This table lists the elastic constant C12, maximum zone-centre phonon frequency without LO shift and transverse speed of sound of 18 crystals of space group R3m, which I calculated with MACE-MPA-0 in MACE 0.3.16. The mean atomic mass is not a result of the calculations. It follows directly from each formula.

\begin{tabular}{lrrrr}
\hline
crystal & C12 (GPa) & max. phonon at Γ, no LO shift (cm⁻¹) & mean atomic mass (u) & transverse speed of sound (km/s) \\
\hline
VSi4C5 & 122 & 829.77 & 22.3 & 5.59 \\
ScAlGa2N4 & 139 & 684.13 & 33.4 & 4.54 \\
Ga3In2N5 & 75 & 676.79 & 50.9 & 3.18 \\
TiCrC & 123 & 518.72 & 37.3 & 3.11 \\
TiNb2Co7Mo3 & 133 & 276.62 & 71.9 & 2.91 \\
HfWCN & 222 & 554.50 & 97.1 & 2.81 \\
Al2SbAs & 40 & 331.51 & 62.7 & 2.65 \\
TaSiC2 & 131 & 645.36 & 58.3 & 2.64 \\
NbGaC2 & 92 & 494.24 & 46.7 & 2.48 \\
CdGeN2 & 65 & 737.36 & 53.3 & 2.48 \\
Zn3Cu2O5 & 112 & 501.95 & 40.3 & 2.16 \\
RbScPBr & 27 & 279.03 & 60.3 & 2.15 \\
Mg2Zn2CdSe5 & 35 & 310.35 & 68.7 & 2.08 \\
GaInSbN & 39 & 464.79 & 80.1 & 1.85 \\
AlAgTe2 & 29 & 306.19 & 97.5 & 1.31 \\
InBiSbAs & 30 & 121.53 & 130.1 & 1.24 \\
AuSbTe2 & 19 & 136.72 & 143.5 & 1.23 \\
SiPb3 & 29 & 259.15 & 162.4 & 0.88 \\
\hline
\end{tabular}

Crystals with a higher elastic constant C12 mostly have a higher transverse speed of sound as well. HfWCN has a higher elastic constant C12 than VSi4C5 (222 GPa against 122 GPa), yet its transverse speed of sound is lower (2.81 km/s against 5.59 km/s). With elastic constant C12 values of 122 GPa and 123 GPa, VSi4C5 and TiCrC are almost alike in this respect. Their transverse speed of sound values, 5.59 km/s and 3.11 km/s, are not. The elastic constant C12 is highest for HfWCN, at 222 GPa, and lowest for AuSbTe2, at 19 GPa.